Below are the maximum atomic orbital moment, density of states near the Fermi level and maximum atomic spin moment of 6 point defects in crystals that contain nickel. All values were calculated at the PBEsol+SOC level with VASP. The crystal structures had been relaxed with r2SCAN before these calculations.

| crystal | crystal structure | defect | max. orbital moment of an atom (μB) | DOS within 0.4 eV of the Fermi level (states/eV per atom) | max. spin moment of an atom (μB) |
|---|---|---|---|---|---|
| Ni | fcc | Nb-doped, cell of 27 atoms | 0.05 | 1.48 | 0.593 |
| AlNi | CsCl type | Ti-doped, cell of 32 atoms | 0.00 | 0.55 | 0.618 |
| NiPdGe | P4/nmm | 25% Fe | 0.04 | 0.52 | 1.460 |
| Al2NiO4 | spinel | Sn-doped, cell of 56 atoms | 0.22 | 0.41 | 1.525 |
| FeNi3 | Cu3Au type | Pd-doped, cell of 32 atoms | 0.06 | 0.97 | 2.871 |
| NiSi2 | fluorite | Mn-doped, cell of 24 atoms | 0.02 | 0.29 | 3.297 |

Nb-doped Ni shows the smallest maximum atomic spin moment (0.593 μB), and Mn-doped NiSi2 the largest (3.297 μB). As a rule, though not without exceptions, a higher density of states near the Fermi level goes together with a smaller maximum atomic spin moment in this table. An exception is Pd-doped FeNi3: its density of states near the Fermi level (0.97 states/eV per atom) is higher than that of NiPdGe with 25% Fe (0.52 states/eV per atom), yet its maximum atomic spin moment (2.871 μB) is larger than that of NiPdGe with 25% Fe (1.460 μB).